Calculated band gaps of crystals of space group P6_3mc that contain oxygen

Here are the band gaps I calculated for 10 crystals of space group P6_3mc that contain oxygen, using r2SCAN as implemented in VASP. Before these calculations, the structures were relaxed with PBEsol. The column with the mean atomic mass needs no calculation, as it is fixed by the formula.

```
crystal  band gap (eV)  mean atomic mass (u)
SiPb6O8          2.711                    93
RePbO3           0.000                    88
MgSn4O5          0.438                    58
SiSn6O8          1.960                    58
CdCu2O3          0.000                    48
SiGe6O8          2.981                    39
SnSiO4           3.735                    35
Mg2CdO3          1.547                    35
MgZn2O3          1.863                    34
Ti3VO8           0.000                    27
```

Take SiGe6O8 2.981 eV, SiSn6O8 1.960 eV, SiPb6O8 2.711 eV, where one element moves down its group and the rest stay the same. The band gap changes direction along the way. As far as this table goes, the band gap shows no clear dependence on the mean atomic mass. If you separate out the 4 crystals that contain silicon, their mean band gap is 2.847 eV, against 0.641 eV for the remaining ones.